## Computed longitudinal speed of sound and Debye temperature for a set of crystals that contain tantalum

For 17 crystals that contain tantalum, the longitudinal speed of sound and Debye temperature were calculated with MACE-MPA-0, using MACE 0.3.16, and are listed below.

| crystal | longitudinal speed of sound (km/s) | elastic Debye temperature (K) |
|---|---|---|
| TaNb7N8 (Fmm2) | 8.5 | 665.2 |
| HfTa2V2C5 (Imm2) | 7.2 | 626.6 |
| K2TaSbO6 (Fm-3m) | 7.0 | 597.2 |
| Mg4Ta2O9 (P3c1) | 6.6 | 546.4 |
| TaVO4 (P2_1/c) | 6.8 | 532.4 |
| Ta5V5N12 (P321) | 6.2 | 528.2 |
| Ti4Ta4CN7 (Amm2) | 6.4 | 524.8 |
| TaN (NiAs type) | 6.1 | 502.9 |
| Zr6HfTaSi8 (Pm) | 6.6 | 499.8 |
| Sr3TaNb2O9 (P-3m1) | 6.6 | 482.0 |
| Ta3Nb3As2P4 (Cm) | 6.2 | 463.2 |
| Li16TaNbP8O (R3) | 6.0 | 455.2 |
| Ta2NbN3 (Imm2) | 6.3 | 434.8 |
| Ta2Hg2O7 (Fd-3m) | 5.0 | 366.9 |
| TaSeN (P2_1/c) | 4.5 | 330.8 |
| TaAlCo (Cmmm) | 4.8 | 305.3 |
| TiTaRu2 (P4/mmm) | 5.1 | 303.0 |

In the table, the Debye temperature of TaNb7N8 (665.2 K) is the highest, and that of TiTaRu2 (303.0 K) the lowest. In most cases, a higher longitudinal speed of sound goes with a higher Debye temperature. Compared with Ta5V5N12, Sr3TaNb2O9 has a higher longitudinal speed of sound (6.6 km/s against 6.2 km/s) but a Debye temperature that is lower (482.0 K against 528.2 K). This pair runs against the tendency. Likewise, Ta2NbN3 has a higher longitudinal speed of sound than TaN (6.3 km/s against 6.1 km/s) and still shows a lower Debye temperature (434.8 K against 502.9 K). The 3 crystals that contain vanadium have a mean Debye temperature of 562.4 K, the others a mean of 462.7 K.

The calculations say nothing about whether every crystal here can be made. Some have so far existed only on paper.